### Crystals that contain zinc: density, minimum direct gap and volume per atom

The 15 crystals that contain zinc in the table come with their density, minimum direct gap and volume per atom. These are PBEsol results from Quantum ESPRESSO 7.5.

<table>
<tr><th>crystal</th><th>structure</th><th>density (g/cm³)</th><th>minimum direct gap (eV)</th><th>volume per atom (Å³)</th></tr>
<tr><td>Zn3BeS4</td><td>P3m1</td><td>3.9</td><td>2.6</td><td>17.9</td></tr>
<tr><td>ZnBe3Te4</td><td>R3m</td><td>5.3</td><td>2.4</td><td>23.5</td></tr>
<tr><td>Ti3Zn2O8</td><td>R-3m</td><td>4.6</td><td>2.1</td><td>11.1</td></tr>
<tr><td>HfZn4SiO8</td><td>I-4</td><td>5.7</td><td>2.5</td><td>12.4</td></tr>
<tr><td>CdZnS2</td><td>Pm</td><td>4.6</td><td>1.2</td><td>21.9</td></tr>
<tr><td>SrZnO2</td><td>Pnma</td><td>5.7</td><td>2.2</td><td>13.5</td></tr>
<tr><td>Li2ZnCdP2</td><td>R3m</td><td>4.2</td><td>1.0</td><td>16.8</td></tr>
<tr><td>Ta2Zn2O7</td><td>Fd-3m</td><td>7.6</td><td>1.9</td><td>11.9</td></tr>
<tr><td>ZnSb2O6</td><td>P4_2/mnm</td><td>6.5</td><td>0.8</td><td>11.5</td></tr>
<tr><td>MgZn2CdO4</td><td>Amm2</td><td>5.1</td><td>0.7</td><td>13.4</td></tr>
<tr><td>Zn3TeSeS</td><td>P3m1</td><td>5.2</td><td>0.3</td><td>23.1</td></tr>
<tr><td>MgZn4O5</td><td>I-4m2</td><td>5.1</td><td>1.0</td><td>11.8</td></tr>
<tr><td>Mg5ZnSe6</td><td>C2/m</td><td>4.6</td><td>1.3</td><td>19.9</td></tr>
<tr><td>ZnGeO3</td><td>Amm2</td><td>4.3</td><td>1.4</td><td>14.3</td></tr>
<tr><td>Zn2CdTe3</td><td>P3m1</td><td>5.8</td><td>0.8</td><td>30.0</td></tr>
</table>

Sorting by minimum direct gap does not bring any clear order into the density. Zn3BeS4 has the largest minimum direct gap here (2.6 eV). Zn3TeSeS has the smallest (0.3 eV). The 4 crystals that contain cadmium have a mean minimum direct gap of 0.9 eV. The others average 1.7 eV.